Below are 18 crystals that contain arsenic with their minimum optical phonon frequency and formation energy. All values were calculated with PET-OMAD-S using UPET.

```
crystal             min. optical phonon at Γ (cm⁻¹)  formation energy (eV/atom)
Ga2In5SbAs6 (R3m)                             23.74                     -0.1741
AlIn2As2N (I-4m2)                             62.80                     -0.0942
Ga3B3Sb4As2 (Cm)                              51.73                      0.1469
ScTaZnAs (Pmmn)                              -57.40                     -0.3360
InCdAsS (R3m)                                 39.73                     -0.3978
GaIn4SbAs4 (I-4m2)                            35.55                     -0.1698
Mo6SnAs (Pm-3)                               115.78                     -0.0196
LaSb2As3 (P-6m2)                              49.12                     -0.3440
Mg2Sn2As3 (R3m)                               38.05                     -0.2293
ZnCdAsCl (P-6m2)                             -34.74                     -0.2406
BeCdSi2As4 (I-4)                              71.10                     -0.1198
Zn3Ag3AsP2 (P-6)                            -106.95                      0.1640
Li2PbAsP (P4mm)                               52.13                     -0.0887
BaPdAs (P-6m2)                                71.79                     -0.9101
Ag3Pb3AsP2 (P-6)                              49.79                      0.0763
B4AsPN2 (P-42m)                              273.57                     -0.1841
ZrHf3As3C (Amm2)                              67.68                     -0.9689
Hg2AsI (R3m)                                  21.25                     -0.1104
```

No clear link between the formation energy and the minimum optical phonon frequency appears in these data. Splitting the table, the 4 crystals that contain phosphorus give a mean formation energy of -0.0081 eV/atom, and the rest give -0.2834 eV/atom. The formation energy of Zn3Ag3AsP2 is the highest in the table, at 0.1640 eV/atom, and that of ZrHf3As3C the lowest, at -0.9689 eV/atom.

Phonon frequencies listed as negative are imaginary. Where they occur, the structure is not stable in this form. Not all of these crystals need be makeable, as calculations of this kind do not show that, and some exist only on paper.